Values of density, volume per atom and formation energy in crystals of space group P-31m

What follows is a table of density, volume per atom and formation energy for 16 crystals of space group P-31m, computed with MACE-MPA-0 in MACE. I should add that the mean atomic mass was not calculated in the runs. You get it from the formula alone.

```
crystal	density (g/cm³)	mean atomic mass (u)	volume per atom (Å³)	formation energy (eV/atom)
W2C	16.5	127	12.7	-0.0800
CuAuSn2	9.5	124	21.7	-0.1046
Cr2C	6.6	39	9.7	-0.1247
Mo2C	9.1	68	12.4	-0.1547
HfW5N6	15.9	98	10.3	-0.3946
TiCr2Mo3N6	7.7	44	9.4	-0.6481
V6PN2	5.7	41	11.8	-0.7306
Nb2N	8.0	67	13.8	-0.8738
Zr6C5N	6.7	52	12.9	-0.9090
Zr4Al2CO	5.5	56	16.8	-1.0613
HfNb5N6	9.1	61	11.1	-1.0703
AlIn5Ag6O12	6.8	60	14.7	-1.3173
CdAs2O6	5.7	40	11.7	-1.4179
AlGa2In3Cu6O12	5.9	45	12.7	-1.4339
Al5InAg6O12	6.2	45	12.1	-1.9221
SrCaSb4O12	5.1	45	14.5	-2.0978
```

There is a tendency for a higher formation energy to go with a higher density. It is a tendency, not a strict rule. Compare Cr2C with HfNb5N6: the formation energy is -0.1247 eV/atom for Cr2C and -1.0703 eV/atom for HfNb5N6, so Cr2C has the higher formation energy. Even so, its density of 6.6 g/cm³ is lower than the 9.1 g/cm³ of HfNb5N6. V6PN2 and AlIn5Ag6O12 go against the trend as well. The formation energy of V6PN2 is higher (-0.7306 eV/atom compared with -1.3173 eV/atom), but its density (5.7 g/cm³) is lower than that of AlIn5Ag6O12 (6.8 g/cm³). The formation energy ranges from -2.0978 eV/atom for SrCaSb4O12 up to -0.0800 eV/atom for W2C. Take Cr2C -0.1247 eV/atom, Mo2C -0.1547 eV/atom, W2C -0.0800 eV/atom. Only one element is replaced each time, by the next one down the same group, yet the formation energy goes up at some steps and down at others. If you separate out the 6 crystals that contain oxygen, their mean formation energy is -1.5417 eV/atom, compared with -0.5090 eV/atom for the rest.